### Minimum direct gaps of crystals that contain zirconium

Below you'll find 10 crystals that contain zirconium with their minimum direct gaps. These are calculated values. The method was HSE03, run in the unnamed plane-wave code. I took structures that had already been relaxed with r2SCAN. Mean atomic mass needs no calculation here. The formula alone gives it.

```json
[
  {"crystal": "ZrTiCo2Bi2 (P-4m2)", "minimum direct gap (eV)": 1.07, "mean atomic mass (u)": 112.49},
  {"crystal": "Ba3Zr2O7 (I4/mmm)", "minimum direct gap (eV)": 4.60, "mean atomic mass (u)": 58.87},
  {"crystal": "Ca2ZrHfO6 (P4/mmm)", "minimum direct gap (eV)": 5.18, "mean atomic mass (u)": 44.59},
  {"crystal": "BaNaZrBiO6 (F-43m)", "minimum direct gap (eV)": 2.81, "mean atomic mass (u)": 55.65},
  {"crystal": "Sr2ZrHfO6 (P4/mmm)", "minimum direct gap (eV)": 5.10, "mean atomic mass (u)": 54.09},
  {"crystal": "ZrTiCo2Sb2 (P-4m2)", "minimum direct gap (eV)": 1.30, "mean atomic mass (u)": 83.41},
  {"crystal": "ZrTiCo2As2 (P-4m2)", "minimum direct gap (eV)": 1.59, "mean atomic mass (u)": 67.80},
  {"crystal": "ZrTiCo2P2 (P-4m2)", "minimum direct gap (eV)": 1.78, "mean atomic mass (u)": 53.15},
  {"crystal": "Ba3Zr2S7 (I4/mmm)", "minimum direct gap (eV)": 1.42, "mean atomic mass (u)": 68.24},
  {"crystal": "BaCaZr2O6 (Fm-3m)", "minimum direct gap (eV)": 4.53, "mean atomic mass (u)": 45.59}
]
```

Minimum direct gap and mean atomic mass mostly move in opposite directions. Where the minimum direct gap is larger, the mean atomic mass is usually lower. Ba3Zr2O7 and ZrTiCo2P2 go against this. Ba3Zr2O7 has the larger minimum direct gap, 4.60 eV against 1.78 eV. Yet its mean atomic mass is higher, 58.87 u against 53.15 u.